This table gives maximum zone-centre phonon frequency without LO shift and volume per atom for 7 crystals that contain scandium. The values are not measured. They were calculated with PET-OMat-S+D3(BJ), using UPET 0.3.1. The mean atomic mass in the table is not a result of the calculations. It follows directly from the chemical formula.

| crystal | mean atomic mass (u) | max. phonon at Γ, no LO shift (cm⁻¹) | volume per atom (Å³) |
|---|---|---|---|
| ScTaCl8 (P2) | 51 | 407.73 | 26.44 |
| Y6ScGaN8 (C2/m) | 48 | 587.46 | 13.42 |
| Y2Sc2InN5 (C2/m) | 45 | 588.86 | 12.80 |
| Sc4InN5 (C2/m) | 36 | 597.91 | 11.51 |
| Sc2AlInN4 (R-3m) | 36 | 669.86 | 10.85 |
| YSc2Al3N6 (Cm) | 29 | 750.97 | 10.48 |
| Sc3Al2GaN6 (Amm2) | 29 | 808.97 | 11.80 |

Of all crystals in the table, Sc3Al2GaN6 has the highest maximum zone-centre phonon frequency without LO shift and ScTaCl8 the lowest. The table shows a tendency for the maximum zone-centre phonon frequency without LO shift to decrease as the mean atomic mass increases. Some crystals do not fit this tendency. For the 3 crystals that contain aluminium, the mean maximum zone-centre phonon frequency without LO shift is 743.27 cm⁻¹, compared with 545.49 cm⁻¹ for the others.